Calculations with PBEsol in VASP yield the change in volume per atom and density of states near the Fermi level for 14 point defects in crystals that contain carbon. These values make up the table.

```
crystal	crystal structure	defect	change in volume (%)	DOS within 0.4 eV of the Fermi level (states/eV per atom)
SiC	Imm2	Ga-doped, cell of 30 atoms	0.81	0.17
ZrHfCN	R3m	Na-doped, cell of 28 atoms	0.59	0.19
HfC	I4/mmm	F-doped, +1% biaxial strain in the (001) plane, cell of 32 atoms	0.27	0.20
Hf4CN3	C2/m	6.25% Zr	0.27	0.26
Zr3MoC4	C2/m	16.7% Sc	-0.82	0.29
NbSi2C3	P3m1	11.1% Y	1.19	0.31
HfTi2CN2	Imm2	Mo-doped, cell of 30 atoms	0.19	0.33
TaNb3C4	Pm-3m	W-doped, cell of 32 atoms	-0.48	0.35
HfWCN	P3m1	11.1% S	2.48	0.36
Nb2CN	P-3m1	Ta-doped, +2% biaxial strain in the (0001) plane, cell of 36 atoms	0.02	0.42
MoSiC2	P6_3mc	6.25% P	2.84	0.46
Nb2SnC	P6_3/mmc	12.5% N	-0.18	0.49
Nb3V2CN4	Amm2	25% B	4.15	0.55
Cr2GaC	P6_3/mmc	25% N	0.18	0.95
```

The density of states near the Fermi level is highest for Cr2GaC with 25% N (0.95 states/eV per atom). It is lowest for Ga-doped SiC (0.17 states/eV per atom). In these data, the density of states near the Fermi level and the change in volume per atom appear unrelated. The 5 crystals that contain hafnium have a mean density of states near the Fermi level of 0.27 states/eV per atom. The others average 0.44 states/eV per atom.